**Formation energy and density of crystals of space group C2/m**

For 10 crystals of space group C2/m I computed the formation energy and density with PBEsol. The calculations were carried out in VASP, and the table summarizes the results. The mean atomic mass is given for reference and comes from the chemical formula, not from any calculation.

<table>
<tr><th>crystal</th><th>formation energy (eV/atom)</th><th>density (g/cm³)</th><th>mean atomic mass (u)</th></tr>
<tr><td>Na4NiPdAs4</td><td>-0.386</td><td>4.35</td><td>56</td></tr>
<tr><td>Co3Ni8Pt</td><td>0.003</td><td>10.73</td><td>70</td></tr>
<tr><td>Pb2SO5</td><td>-1.482</td><td>7.05</td><td>66</td></tr>
<tr><td>Zr2Al2O7</td><td>-3.114</td><td>4.26</td><td>32</td></tr>
<tr><td>NaCo2AgO4</td><td>-1.024</td><td>6.61</td><td>39</td></tr>
<tr><td>SbTeSe</td><td>-0.124</td><td>5.78</td><td>109</td></tr>
<tr><td>Ti3SiSe8</td><td>-0.792</td><td>5.39</td><td>67</td></tr>
<tr><td>NbW2Mo</td><td>-0.069</td><td>14.46</td><td>139</td></tr>
<tr><td>Hf3SiSe8</td><td>-0.899</td><td>7.13</td><td>100</td></tr>
<tr><td>YInCu2O4</td><td>-1.792</td><td>5.67</td><td>49</td></tr>
</table>

Crystals with a higher formation energy tend to have a higher mean atomic mass as well, although the trend is not strict. I find a departure from this tendency in Na4NiPdAs4 and Hf3SiSe8. The formation energy is -0.386 eV/atom for Na4NiPdAs4 and -0.899 eV/atom for Hf3SiSe8, so it is higher for Na4NiPdAs4, yet the mean atomic mass of Na4NiPdAs4, 56 u, is lower than the 100 u of Hf3SiSe8.

The calculated formation energy is lowest for Zr2Al2O7, with -3.114 eV/atom, and highest for Co3Ni8Pt, with 0.003 eV/atom. The 4 crystals that contain oxygen have a mean formation energy of -1.853 eV/atom, compared with -0.378 eV/atom for the remaining ones.